# Crystals of four elements: band gap, refractive index and minimum optical phonon frequency

This screening covers 9 crystals of four elements. For each crystal, the band gap, refractive index and minimum optical phonon frequency were computed at the PBEsol level using VASP.

| crystal | structure | band gap (eV) | long-wavelength refractive index | min. optical phonon at Γ (cm⁻¹) |
|---|---|---|---|---|
| BaSrHf2O6 | I-42m | 3.87 | 2.14 | 22.15 |
| LiNb2HO6 | R3 | 2.98 | 2.51 | -1418.53 |
| CsLaMoO5 | P4/nmm | 3.06 | 1.90 | 34.49 |
| BaAl2B2O7 | R32 | 4.72 | 1.59 | 30.53 |
| KTi2BiO6 | I-42m | 2.11 | 2.84 | -143.57 |
| Sr2TiPbO6 | I4/m | 1.72 | 2.41 | -75.54 |
| TiSnPb2O6 | Imm2 | 2.56 | 2.57 | -57.39 |
| Zr2GeSnO8 | I-4 | 3.47 | 2.26 | 50.00 |
| HfTiSn2O6 | Amm2 | 1.92 | 2.59 | -99.56 |

Of all crystals listed, Zr2GeSnO8 has the highest minimum optical phonon frequency (50.00 cm⁻¹). LiNb2HO6 has the lowest minimum optical phonon frequency (-1418.53 cm⁻¹). There is an inverse tendency between minimum optical phonon frequency and refractive index. Crystals with a higher minimum optical phonon frequency mostly show a lower refractive index. An example against the trend is Zr2GeSnO8. Its minimum optical phonon frequency of 50.00 cm⁻¹ exceeds the 30.53 cm⁻¹ of BaAl2B2O7. Its refractive index of 2.26 is nonetheless higher than that of BaAl2B2O7, which is 1.59.

The phonon frequencies below follow the usual convention. Imaginary frequencies are written with a negative sign. Any such frequency indicates that the structure is unstable in this form.